## Tabulated volume per atom, density of states near the Fermi level, elastic constant C44 and elastic constant C11 of crystals that contain cadmium

The following table contains calculated values of the volume per atom, density of states near the Fermi level, elastic constant C44 and elastic constant C11 for 10 crystals that contain cadmium. The calculations were performed in VASP with PBEsol.

```
crystal      structure  volume per atom (Å³)  DOS within 0.2 eV of the Fermi level (states/eV per atom)  C44 (GPa)  C11 (GPa)
CdSe         NiAs type                  22.7                                                       0.06          7         91
HfCd2      cubic Laves                  20.2                                                       1.24         51        170
SrCd2Sb2         P-3m1                  29.7                                                       0.02         12         81
LiCdAg2        Heusler                  16.9                                                       0.30         39         75
Cd2C      antifluorite                  16.2                                                       0.13         24        198
ZnCdNiSn          P3m1                  18.6                                                       0.52         21        104
CdNi3C           Pm-3m                  11.1                                                       0.82         54        354
LiCd2Pt        Heusler                  16.8                                                       0.32         63        109
Mg2CdCu        Heusler                  17.6                                                       0.29         51         72
Li2InCd        Heusler                  17.8                                                       0.28         43         49
```

A tendency is apparent: where the density of states near the Fermi level is higher, the elastic constant C44 is usually higher as well. This does not hold for ZnCdNiSn and Mg2CdCu. The density of states near the Fermi level is 0.52 states/eV per atom for ZnCdNiSn and 0.29 states/eV per atom for Mg2CdCu, whereas the elastic constant C44 is 21 GPa for ZnCdNiSn and 51 GPa for Mg2CdCu, so that the elastic constant C44 of ZnCdNiSn is lower. Another case of this kind is found in HfCd2 and LiCd2Pt. The density of states near the Fermi level of HfCd2, 1.24 states/eV per atom, is higher than that of LiCd2Pt, 0.32 states/eV per atom. Nevertheless, the elastic constant C44 of HfCd2 (51 GPa) is lower than that of LiCd2Pt (63 GPa). Separating the 3 crystals that contain lithium from the rest gives mean elastic constants C44 of 48 GPa and 31 GPa, respectively. The highest elastic constant C44 in the table belongs to LiCd2Pt (63 GPa). The lowest belongs to CdSe (7 GPa).